# Crystals of space group Fm-3m compared by band gaps

Listed below are 14 crystals of space group Fm-3m together with their band gaps, as calculated in FLEUR at the PBEsol level. The geometries used here come from an earlier relaxation with r2SCAN. The mean atomic mass is simply read off from the formula of each crystal, not obtained from the calculations.

| crystal | band gap (eV) | mean atomic mass (u) |
|---|---|---|
| Ca2SiGeO6 | 2.2 | 28 |
| Cs2AgBiCl6 | 1.7 | 80 |
| AlCu3 | 0.0 | 54 |
| Ba2AlOsSe6 | 0.0 | 97 |
| Mg2Sc6C | 0.0 | 37 |
| TiSnCl6 | 1.6 | 47 |
| Co9S8 | 0.0 | 46 |
| Sr2SiGeO6 | 1.3 | 37 |
| Sr2NiWO6 | 0.9 | 51 |
| Au3Si | 0.0 | 155 |
| Cs2LiLuCl6 | 5.2 | 66 |
| Cu7Si | 0.0 | 59 |
| Ba2SiGeO6 | 0.2 | 47 |
| Ba2YNbO6 | 3.0 | 55 |

The series Ca2SiGeO6 2.2 eV, Sr2SiGeO6 1.3 eV, Ba2SiGeO6 0.2 eV replaces one element by the next one down its group, and the band gap drops each time. Knowing the band gap of a crystal here tells us little about its mean atomic mass.